We calculated the maximum shift of a host atom, outward shift of the neighbours and defect formation energy of 10 point defects in crystals that contain tungsten with SevenNet-l3i5+D3(BJ) in SevenNet and give the results in the table.

| crystal | crystal structure | defect | max. shift of a host atom (Å) | mean outward shift of neighbours (Å) | defect formation energy (eV) |
|---|---|---|---|---|---|
| WMoSe4 | P-6m2 | Mo vacancy, cell of 23 atoms | 0.06 | −0.06 | 3.657 |
| WMo3S8 | Pmm2 | Mo vacancy (site 2 of 3), cell of 23 atoms | 0.06 | −0.05 | 5.029 |
| WSi2 | P6_222 | W vacancy, cell of 26 atoms | 0.11 | −0.03 | 2.530 |
| WMoTeS3 | P3m1 | Mo vacancy, cell of 23 atoms | 0.06 | −0.03 | 4.949 |
| W2MoSi6 | C222 | W vacancy, cell of 35 atoms | 0.08 | −0.03 | 2.650 |
| WMoSe2S2 | Pm | W-on-Mo antisite (next to 1 S and 5 Se), cell of 24 atoms | 0.01 | 0.00 | 0.299 |
| W4Se5S3 | Cm | S vacancy (site 1 of 3), cell of 23 atoms | 0.12 | 0.02 | 3.141 |
| WMoSe3S | P3m1 | S-on-W antisite, cell of 24 atoms | 0.17 | 0.06 | 4.456 |
| W3MoSe5S3 | P3m1 | S vacancy (site 2 of 3), cell of 35 atoms | 0.09 | 0.07 | 3.376 |
| W2Mo2Se5S3 | P3m1 | Se-on-W antisite (next to 3 S and 3 Se), cell of 36 atoms | 0.29 | 0.15 | 4.321 |

Of the crystals in the table, the Se-on-W antisite in W2Mo2Se5S3 has the largest outward shift of the neighbours, 0.15 Å, and the Mo vacancy in WMoSe4 the smallest, −0.06 Å. Sorting by outward shift of the neighbours roughly sorts by maximum shift of a host atom as well, in the same direction. This does not hold for the W-on-Mo antisite in WMoSe2S2 against the Mo vacancy in WMoSe4. With 0.00 Å its outward shift of the neighbours is larger than the −0.06 Å of the Mo vacancy in WMoSe4, but its maximum shift of a host atom is smaller: 0.01 Å compared with 0.06 Å. Each defect is neutral, and its energy assumes that atoms are exchanged with the pure elements.